Calculated shear modulus, band gap and Poisson's ratio of crystals of space group Amm2

I calculated shear modulus, band gap and Poisson's ratio for 8 crystals of space group Amm2 with PBE, using the unnamed code. The results are collected in the table below.

```
crystal      shear modulus (GPa)  band gap (eV)  Poisson's ratio
MgZnCd2O4                     25           0.60             0.38
Pd4Pt2Si2Ge                   43           0.00             0.38
NbAlPb2O6                     42           2.13             0.37
Mg3CdSeS3                     18           1.93             0.34
TiPN3                         63           0.56             0.34
Zn3CdSeS3                     26           1.01             0.31
CaZrSi2                       61           0.00             0.21
VFeB2                        191           0.00             0.21
```

As a rule, the shear modulus is lower where the band gap is larger, though not in every case. This does not hold for NbAlPb2O6 and MgZnCd2O4. Although NbAlPb2O6 has the larger band gap (2.13 eV against 0.60 eV), its shear modulus of 42 GPa is higher than that of MgZnCd2O4, 25 GPa.